Films with (110) faces and their electron affinity, ionisation energy and minimum direct gap

This table contains 13 films with (110) faces. Their electron affinity, ionisation energy and minimum direct gap were computed with HSE06@PBE in GPAW. The structures used had been relaxed beforehand with r2SCAN.

| crystal | crystal structure | film | electron affinity (eV) | ionisation energy (eV) | minimum direct gap (eV) |
|---|---|---|---|---|---|
| KCl(110) | rock salt | 6.6 Å | 1.3 | 6.66 | 5.37 |
| SiC(110) | zinc blende | 4.6 Å, H-capped | 2.1 | 5.86 | 3.87 |
| BaWO4(110) | I4_1/amd | 11.3 Å | 2.2 | 8.23 | 6.03 |
| Si2N2O(110) | Cmc2_1 | 4.7 Å | 2.8 | 7.70 | 5.06 |
| ZnTe(110) | zinc blende | 13.1 Å | 3.2 | 5.65 | 2.44 |
| SiGe(110) | zinc blende | 15.9 Å, H-capped | 3.3 | 4.77 | 1.52 |
| SiO2(110) | rutile | 8.9 Å | 3.4 | 9.09 | 5.68 |
| GaAs(110) | zinc blende | 18.4 Å | 3.8 | 5.25 | 1.51 |
| AlSb(110) | zinc blende | 11.0 Å | 4.0 | 5.16 | 1.81 |
| CdSe(110) | zinc blende | 10.9 Å | 4.3 | 6.22 | 1.95 |
| BAs(110) | zinc blende | 16.9 Å | 4.4 | 5.43 | 2.29 |
| AgBr(110) | rock salt | 14.0 Å | 4.4 | 6.47 | 2.13 |
| SnO2(110) | rutile | 13.5 Å | 6.4 | 8.86 | 2.48 |

In most cases, the minimum direct gap is larger where the ionisation energy is higher. An exception is formed by SnO2(110) and KCl(110): SnO2(110) has the higher ionisation energy (8.86 eV against 6.66 eV), yet its minimum direct gap is smaller (2.48 eV against 5.37 eV).